Let's start with the table. It holds the change in volume per atom and distance to the site's neighbours of 10 point defects in crystals that contain ruthenium, all computed with PBEsol in VASP 6.6.1.

\begin{tabular}{lrrrr}
\hline
crystal & crystal structure & defect & change in volume (\%) & mean distance to neighbours (Å) \\
\hline
TiAlRu2 & P4/mmm & 25\% Ag & 3.8 & 2.6818 \\
GaRu & P4/mmm & 12.5\% In, −1.5\% biaxial strain in the (001) plane & 2.2 & 2.6742 \\
RuSi & P2\_13 & 25\% Al & 0.8 & 2.6865 \\
LaRu2P2 & I4/mmm & Cu-doped, cell of 25 atoms & 0.3 & 2.3721 \\
RuGe & P2\_13 & As-doped, cell of 32 atoms & 0.3 & 2.7938 \\
RuBiO3 & R3c & Cd-doped, cell of 30 atoms & -0.7 & 2.4995 \\
Ru2Si3 & P-4c2 & 6.25\% Co & -0.9 & 2.3587 \\
RuAs2 & Pnnm & Co-doped, cell of 24 atoms & -1.0 & 2.3952 \\
Al4NiRu & R-3m & Co-doped, cell of 24 atoms & -1.5 & 2.4304 \\
RuB2 & Pmmn & Mn-doped, cell of 24 atoms & -1.7 & 2.1222 \\
\hline
\end{tabular}

In general, a larger change in volume per atom comes with a larger distance to the site's neighbours in this table, with some exceptions. One pair that breaks the pattern is GaRu with 12.5% In and As-doped RuGe. The change in volume per atom of GaRu with 12.5% In is 2.2 % and that of As-doped RuGe is 0.3 %, yet the distance to the site's neighbours of GaRu with 12.5% In, 2.6742 Å, is smaller than the 2.7938 Å of As-doped RuGe.